**Electronic permittivity, static permittivity and volume per atom, computed for crystals that contain silver**

Listed here are 6 crystals that contain silver with their electronic permittivity, static permittivity and volume per atom. The values come from calculations with r2SCAN, run in the unnamed plane-wave code. Being fixed by the formula, the mean atomic mass is listed for reference and was not calculated.

```
crystal        structure  electronic relative permittivity  mean atomic mass (u)  static relative permittivity  volume per atom (Å³)
CuAg2Se2C3SN3         Cm                             3.815                 45.61                          6.56                 22.24
Mg2AlAgS4          I-42m                             4.439                 38.96                          6.87                 21.97
Ag4Br3Cl           Pm-3m                             5.042                 88.33                         13.63                 23.52
Al2CuAgS4          I-42m                             5.648                 44.20                          7.78                 19.70
BeAg2GeS4            I-4                             6.451                 53.20                          9.07                 19.76
AlAgTe2            I-42d                             7.581                 97.51                          9.51                 30.73
```

AlAgTe2 shows the largest volume per atom in the table (30.73 Å³), while Al2CuAgS4 shows the smallest (19.70 Å³). A larger volume per atom goes, on the whole, with a higher mean atomic mass. Compared with BeAg2GeS4, CuAg2Se2C3SN3 has a larger volume per atom, 22.24 Å³ against 19.76 Å³. Even so, its mean atomic mass of 45.61 u is lower than that of BeAg2GeS4, 53.20 u.